The data set contains 15 crystals with the zinc-blende structure. For each, the density and lattice parameter a were calculated with revTPSS, using VASP 6.6.1.

| crystal | density (g/cm³) | a (Å) |
|---|---|---|
| AlP | 2.337 | 5.48 |
| AlAs | 3.682 | 5.69 |
| GaP | 4.118 | 5.46 |
| AlSb | 4.185 | 6.18 |
| BeSe | 4.239 | 5.17 |
| BAs | 5.196 | 4.79 |
| GaAs | 5.263 | 5.67 |
| InAs | 5.498 | 6.12 |
| GaSb | 5.537 | 6.12 |
| InSb | 5.602 | 6.55 |
| ZnO | 5.656 | 4.57 |
| ZnTe | 5.721 | 6.07 |
| GaN | 6.040 | 4.52 |
| TaGe | 8.649 | 5.80 |
| PtGe | 10.348 | 5.56 |

Values of the density lie between 2.337 g/cm³, for AlP, and 10.348 g/cm³, for PtGe. The values of the density and of the lattice parameter a appear unrelated across these crystals. Although their density is almost equal, 5.602 g/cm³ for InSb and 5.656 g/cm³ for ZnO, the lattice parameter a differs markedly: 6.55 Å against 4.57 Å.